# Elastic constant C12, shear modulus and elastic constant C33 for a set of crystals that contain magnesium

The table lists the elastic constant C12, shear modulus and elastic constant C33 of 11 crystals that contain magnesium, calculated with MACE-MPA-0 in MACE.

| crystal | structure | C12 (GPa) | shear modulus (GPa) | C33 (GPa) |
|---|---|---|---|---|
| MgHfSi | P6_3/mmc | 72.8 | 61.67 | 162.76 |
| MgGa6Fe6 | P6/mmm | 94.8 | 60.16 | 248.76 |
| Mg2Co3Pd3C2 | P-4m2 | 87.8 | 52.48 | 232.61 |
| MgF2 | rutile | 72.4 | 51.82 | 185.99 |
| CaMgTi2P4 | P4/mmm | 24.6 | 47.72 | 178.10 |
| MgZnO2 | R3m | 92.4 | 45.44 | 202.70 |
| Mg3CdO4 | P3m1 | 76.5 | 35.76 | 159.73 |
| MgSnSe2 | P4/mmm | 44.4 | 21.88 | 89.43 |
| MgAlGa3CdSe8 | R3m | 46.4 | 19.84 | 105.93 |
| Mg3Cd2Te2Se3 | R3m | 30.7 | 14.03 | 68.44 |
| Cs2Mg3SeN2 | P6/mmm | 49.8 | 4.24 | 32.00 |

Crystals with a higher elastic constant C12 mostly have a higher elastic constant C33. Compare Cs2Mg3SeN2 and CaMgTi2P4: Cs2Mg3SeN2 has the higher elastic constant C12 (49.8 GPa, 24.6 GPa), but the lower elastic constant C33 (32.00 GPa, 178.10 GPa). Averaged over the 4 crystals that contain selenium, the elastic constant C12 is 42.8 GPa, against 74.5 GPa for the others.